**Substitution energy, change in volume per atom and density of states near the Fermi level of point defects in crystals that contain boron**

For 16 point defects in crystals that contain boron, I calculated substitution energy, change in volume per atom and density of states near the Fermi level with PBEsol in the unnamed plane-wave code, and the table collects them.

| crystal | crystal structure | defect | substitution energy (eV) | change in volume (%) | DOS within 0.4 eV of the Fermi level (states/eV per atom) |
|---|---|---|---|---|---|
| FeCoB | Fmmm | Zn-doped, cell of 36 atoms | 1.0 | 0.54 | 0.876 |
| W2B | I4/mcm | Ta-doped, cell of 24 atoms | -0.5 | 0.58 | 0.524 |
| FeNi3B4 | Pm | Mo-doped, cell of 32 atoms | 0.5 | 2.51 | 0.408 |
| VB2 | P6/mmm | Ta-doped, cell of 24 atoms | 0.5 | 2.66 | 0.393 |
| MnB2 | P6/mmm | N-doped, cell of 24 atoms | 2.0 | 0.71 | 0.371 |
| ThTiB4 | Cmmm | Lu-doped, cell of 24 atoms | 0.2 | -2.40 | 0.359 |
| ThOs2B2 | Fddd | Ba-doped, cell of 30 atoms | 2.0 | 0.96 | 0.336 |
| ThReB4 | Cmmm | W-doped, cell of 24 atoms | 0.2 | 0.55 | 0.317 |
| ThB2C | R-3m | N-doped, cell of 24 atoms | 1.4 | -1.25 | 0.305 |
| CaB3C3 | R3m | Ce-doped, cell of 28 atoms | -1.0 | -0.57 | 0.300 |
| WB2 | P6_3/mmc | Mn-doped, cell of 48 atoms | 0.3 | -0.93 | 0.279 |
| ScB2 | P6/mmm | O-doped, cell of 24 atoms | -0.6 | 0.56 | 0.264 |
| ThWB4 | Cmmm | Ba-doped, cell of 24 atoms | 3.2 | 1.88 | 0.237 |
| MgB2 | P6/mmm | Ga-doped, cell of 72 atoms | 2.0 | 2.08 | 0.227 |
| InBSbN | R3m | O-doped, cell of 28 atoms | -1.6 | 0.91 | 0.161 |
| YB4 | P4/mbm | Sc-doped, cell of 40 atoms | 0.8 | -0.84 | 0.119 |

Comparing density of states near the Fermi level with change in volume per atom across the table, I don't see a clear pattern. For Sc-doped YB4 the density of states near the Fermi level is 0.119 states/eV per atom, the lowest in the set, whereas Zn-doped FeCoB reaches 0.876 states/eV per atom, the highest.